Calculated defect formation energy and density of states near the Fermi level are given for 13 point defects in crystals that contain tin. The calculations were done with r2SCAN in GPAW.

| crystal | crystal structure | defect | defect formation energy (eV) | DOS within 0.4 eV of the Fermi level (states/eV per atom) |
|---|---|---|---|---|
| MgSnS2 | Pmmm | S interstitial, cell of 25 atoms | 1.3 | 0.0 |
| Ge4Sn | C2/m | Sn-on-Ge antisite (site 2 of 4), cell of 30 atoms | -0.1 | 0.0 |
| Si2Sn | P3m1 | Si-on-Sn antisite (site 2 of 4), cell of 36 atoms | -0.4 | 0.1 |
| Si2GeSnC2 | Cm | Ge vacancy, cell of 35 atoms | 1.3 | 0.1 |
| Si3Ge3SnC | Pmm2 | Ge-on-Sn antisite, cell of 32 atoms | -0.6 | 0.1 |
| MgCu4Sn | F-43m | H interstitial, cell of 25 atoms | 0.6 | 0.1 |
| Si4Ge3Sn4C5 | Pm | Sn vacancy (site 1 of 4), cell of 31 atoms | 2.6 | 0.2 |
| Si5Ge4Sn3C4 | P3m1 | Sn vacancy (next to 3 C), cell of 47 atoms | 1.7 | 0.2 |
| ZnSnAs2 | R3m | Zn-on-As antisite (next to 1 Sn and 3 Zn), cell of 28 atoms | 2.2 | 0.2 |
| Cu2AgSn | P2_1/m | Ag vacancy, cell of 31 atoms | 0.3 | 0.3 |
| MgCuSn | half-Heusler | B interstitial, cell of 25 atoms | 3.0 | 0.3 |
| PtSn | NiAs type | Sn vacancy, cell of 31 atoms | 2.4 | 0.4 |
| Zr2SnC | P6_3/mmc | Sn vacancy, cell of 31 atoms | 2.3 | 0.4 |

At the top of the range in defect formation energy stands the B interstitial in MgCuSn, with 3.0 eV. At the bottom stands the Ge-on-Sn antisite in Si3Ge3SnC, with -0.6 eV. In most cases, a higher density of states near the Fermi level goes with a higher defect formation energy. Exceptions may occur. Against this tendency, the defect formation energy of the Si-on-Sn antisite in Si2Sn (-0.4 eV) is lower than that of the S interstitial in MgSnS2 (1.3 eV), although the Si-on-Sn antisite in Si2Sn has a higher density of states near the Fermi level (0.1 states/eV per atom against 0.0 states/eV per atom). The defects are neutral. Their energies are given for atoms exchanged with the pure elements.